The following table contains the effective electron masses of 11 crystals that contain silver. None of the values are measured. They were obtained from calculations with TASK in GPAW. All structures had first been relaxed using HSE06, and these calculations start from the relaxed geometries. The mean atomic mass is not a result of the calculations. It follows directly from the chemical formula.

| crystal | structure | electron mass (mₑ) | mean atomic mass (u) |
|---|---|---|---|
| CdCuAgSiTe4 | I-4 | 0.133 | 102.8 |
| AlCd2AgSe4 | I-42m | 0.181 | 84.4 |
| CuAgHgSiS4 | I-4 | 0.252 | 66.0 |
| AlCd2AgS4 | I-42m | 0.256 | 61.0 |
| ZnCuAgSiS4 | I-4 | 0.284 | 49.1 |
| Ag3P | ReO3 type | 0.304 | 88.6 |
| MgCuAgSiS4 | I-4 | 0.321 | 44.0 |
| YAgS2 | P-42_1m | 0.485 | 65.2 |
| YScAg2S4 | Cmm2 | 0.873 | 59.7 |
| Sc2CuAgS4 | I-4 | 1.071 | 48.7 |
| ScAgS2 | I-42d | 1.117 | 54.2 |

The values of effective electron mass span the interval between CdCuAgSiTe4, at 0.133 mₑ, and ScAgS2, at 1.117 mₑ. A larger effective electron mass usually goes together with a lower mean atomic mass in this table. The comparison of YAgS2 with ZnCuAgSiS4 runs against this pattern. Although YAgS2 has a larger effective electron mass (0.485 mₑ versus 0.284 mₑ), its mean atomic mass of 65.2 u is higher than that of ZnCuAgSiS4 (49.1 u). The 3 crystals that contain scandium have a mean effective electron mass of 1.020 mₑ, compared with 0.277 mₑ for the others.